Crystals of space group P-4m2 compared by lattice parameter a, formation energy, net spin moment per atom and density of states near the Fermi level

The table lists the lattice parameter a, formation energy, net spin moment per atom and density of states near the Fermi level of 10 crystals of space group P-4m2, calculated with LDA in VASP 6.6.1.

```
crystal     a (Å)  formation energy (eV/atom)  net moment per atom (μB)  DOS within 0.2 eV of the Fermi level (states/eV per atom)
FeCoNi3Pt3   3.64                      -0.065                       1.0                                                        1.4
TiTaO4       3.44                      -3.144                       0.1                                                        0.8
La2CoAuSb4   4.34                      -0.682                       0.2                                                        0.7
FeNi3Pt4     3.68                      -0.081                       0.7                                                        1.3
TiNbO4       3.43                      -3.112                       0.1                                                        0.8
CoNi3PdPt3   3.69                      -0.032                       0.6                                                        1.4
RbInCuN2     3.87                       0.284                       0.2                                                        0.5
Co3Ni3Pt2    3.57                      -0.045                       0.9                                                        1.3
Ga2FeMoGe2   3.97                      -0.075                       0.3                                                        0.8
HfVO4        3.42                      -3.176                       0.2                                                        0.3
```

Most crystals with a higher density of states near the Fermi level also have a larger net spin moment per atom, with some exceptions. Compare TiTaO4 and RbInCuN2. With 0.8 states/eV per atom, the density of states near the Fermi level of TiTaO4 is higher than the 0.5 states/eV per atom of RbInCuN2, yet its net spin moment per atom, 0.1 μB, is smaller than 0.2 μB. TiNbO4 and HfVO4 also run against the trend. The density of states near the Fermi level of TiNbO4 is higher (0.8 states/eV per atom against 0.3 states/eV per atom), but the net spin moment per atom of TiNbO4, 0.1 μB, is smaller than the 0.2 μB found for HfVO4. The mean net spin moment per atom is 0.8 μB among the 4 crystals that contain platinum and 0.2 μB among the others.